Point defects in crystals that contain silver, calculated maximum shift of a host atom and outward shift of the neighbours

Values of maximum shift of a host atom and outward shift of the neighbours for 6 point defects in crystals that contain silver follow. They were calculated with EAM in LAMMPS.

```
crystal  crystal structure                                                defect  max. shift of a host atom (Å)  mean outward shift of neighbours (Å)
Ag2Au                   Cm            Au vacancy (site 2 of 4), cell of 35 atoms                           0.06                                 -0.02
AgAu7                Fm-3m                          Ag vacancy, cell of 31 atoms                           0.05                                 -0.05
Ag3Au                 Cmmm                   Ag-on-Au antisite, cell of 32 atoms                           0.04                                  0.02
Ag3Pd           Cu3Au type                          Pd vacancy, cell of 31 atoms                           0.02                                 -0.02
Al3Ag           Cu3Au type                          Ag vacancy, cell of 31 atoms                           0.07                                 -0.07
AlAg                P4/mmm  Ag vacancy (next to 8 Ag and 4 Al), cell of 23 atoms                           0.10                                 -0.05
```

Of all entries, the Ag-on-Au antisite in Ag3Au has the largest outward shift of the neighbours and the Ag vacancy in Al3Ag the smallest outward shift of the neighbours, at 0.02 Å and -0.07 Å. Where the maximum shift of a host atom is larger, the outward shift of the neighbours is mostly smaller. The trend does not hold for the Au vacancy in Ag2Au and the Ag vacancy in AgAu7. The Au vacancy in Ag2Au has the larger maximum shift of a host atom, 0.06 Å against 0.05 Å, but its outward shift of the neighbours is larger, -0.02 Å against -0.05 Å. Averaged over the 3 crystals that contain gold, the outward shift of the neighbours is -0.02 Å. Over the others it is -0.05 Å.